The values in the following table, the density and volume per atom of 10 crystals that contain hafnium, were obtained from PBEsol calculations in Quantum ESPRESSO. The mean atomic mass listed here follows from the formula and is not an outcome of the calculations.

\begin{tabular}{lrrr}
\hline
crystal & density (g/cm³) & mean atomic mass (u) & volume per atom (Å³) \\
\hline
MgHfAl4N6 (Cm) & 4.8 & 33 & 11.47 \\
ZrHfS4 (P2\_1/c) & 5.1 & 66 & 21.67 \\
SrCaZrHfO6 (F-43m) & 5.9 & 49 & 13.80 \\
HfTi2MoSi4 (Pmm2) & 6.7 & 60 & 14.91 \\
HfTiNi2O6 (R3) & 7.0 & 44 & 10.40 \\
Zr3HfO8 (Pmm2) & 7.3 & 48 & 11.04 \\
ZrHfTi4N6 (Cm) & 7.4 & 45 & 10.15 \\
SrHfSb2Te2 (P4mm) & 7.7 & 127 & 27.60 \\
HfNb (CsCl type) & 11.8 & 136 & 19.16 \\
Hf6FeSb2 (P-62m) & 12.7 & 152 & 19.94 \\
\hline
\end{tabular}

- Crystals with a higher mean atomic mass tend to have a larger volume per atom as well.
- ZrHfTi4N6 and MgHfAl4N6 provide a counterexample. The mean atomic mass of ZrHfTi4N6 is higher (45 u against 33 u), but the volume per atom of ZrHfTi4N6 is smaller (10.15 Å³ against 11.47 Å³).
- Among the crystals, 3 contain oxygen. Their volume per atom averages 11.75 Å³, while that of the others averages 17.84 Å³.

Whether each of these crystals can be made is not something these calculations can decide, and some of them have so far existed only on paper.